The 9 crystals that contain zirconium in the table below are compared by their density, mean nearest-neighbour distance and formation energy. Every entry is a calculated value, obtained with r2SCAN as implemented in VASP.

```json
[
  {"crystal": "Zr3Hf2Ti3Si8", "structure": "Pmm2", "density (g/cm³)": 6.16, "mean nearest-neighbour distance (Å)": 2.6427, "formation energy (eV/atom)": -0.501},
  {"crystal": "ZrTi3Si4Ge4", "structure": "C2", "density (g/cm³)": 5.67, "mean nearest-neighbour distance (Å)": 2.5810, "formation energy (eV/atom)": -0.440},
  {"crystal": "Zr3Hf3O2", "structure": "P1", "density (g/cm³)": 9.98, "mean nearest-neighbour distance (Å)": 2.2449, "formation energy (eV/atom)": -1.531},
  {"crystal": "Zr2InAgO6", "structure": "I-42m", "density (g/cm³)": 6.44, "mean nearest-neighbour distance (Å)": 2.1596, "formation energy (eV/atom)": -2.553},
  {"crystal": "K2ZrMoO6", "structure": "P4/mmm", "density (g/cm³)": 4.51, "mean nearest-neighbour distance (Å)": 2.1358, "formation energy (eV/atom)": -2.602},
  {"crystal": "Zr6HfMoO16", "structure": "I222", "density (g/cm³)": 5.28, "mean nearest-neighbour distance (Å)": 2.0531, "formation energy (eV/atom)": -3.517},
  {"crystal": "Zr2HfTiO8", "structure": "Amm2", "density (g/cm³)": 6.83, "mean nearest-neighbour distance (Å)": 2.0041, "formation energy (eV/atom)": -3.638},
  {"crystal": "ZrHfTi2O8", "structure": "Pmmm", "density (g/cm³)": 5.89, "mean nearest-neighbour distance (Å)": 2.0035, "formation energy (eV/atom)": -3.533},
  {"crystal": "Zr3TiO8", "structure": "P-43m", "density (g/cm³)": 5.69, "mean nearest-neighbour distance (Å)": 2.0030, "formation energy (eV/atom)": -3.675}
]
```

The density does not appear to follow the mean nearest-neighbour distance in any recognisable way here. The density ranges from 4.51 g/cm³ for K2ZrMoO6 to 9.98 g/cm³ for Zr3Hf3O2.